Calculated minimum direct gap, ionisation energy and electron affinity of films that contain fluorine

Below, 7 films that contain fluorine are listed together with their minimum direct gap, ionisation energy and electron affinity, which were obtained from r2SCAN calculations in GPAW 26.7.0. Prior to these calculations, all structures were relaxed with PBEsol.

```
crystal         crystal structure                              film  minimum direct gap (eV)  ionisation energy (eV)  electron affinity (eV)
Li2HfF6(10-10)              P-31m                             4.3 Å                      8.4                   9.141                    0.84
K2NaF3(110)                     –           11 Å, Na at the surface                      5.5                   6.628                    1.14
Sn2IF3(110)                  Cmcm                             8.1 Å                      3.1                   5.690                    2.55
PbF2(111)                fluorite                             3.4 Å                      4.8                   6.915                    3.03
Cs2PdF6(110)                Fm-3m                            12.6 Å                      2.6                   7.570                    5.01
ZnCdF4(100)                  Cmmm                            13.9 Å                      3.1                   8.708                    5.57
Si4F(111)                       –  13 Å, H-capped, F at the surface                      1.7                   6.741                    5.72
```

A tendency is seen for the minimum direct gap to fall as the electron affinity rises: a larger electron affinity mostly goes with a smaller minimum direct gap. This tendency is not followed by PbF2(111) and Sn2IF3(110). Although PbF2(111) has the larger electron affinity (3.03 eV, compared with 2.55 eV for Sn2IF3(110)), its minimum direct gap of 4.8 eV is larger than the 3.1 eV of Sn2IF3(110). The smallest minimum direct gap was calculated for Si4F(111) and the largest for Li2HfF6(10-10), with values of 1.7 eV and 8.4 eV respectively.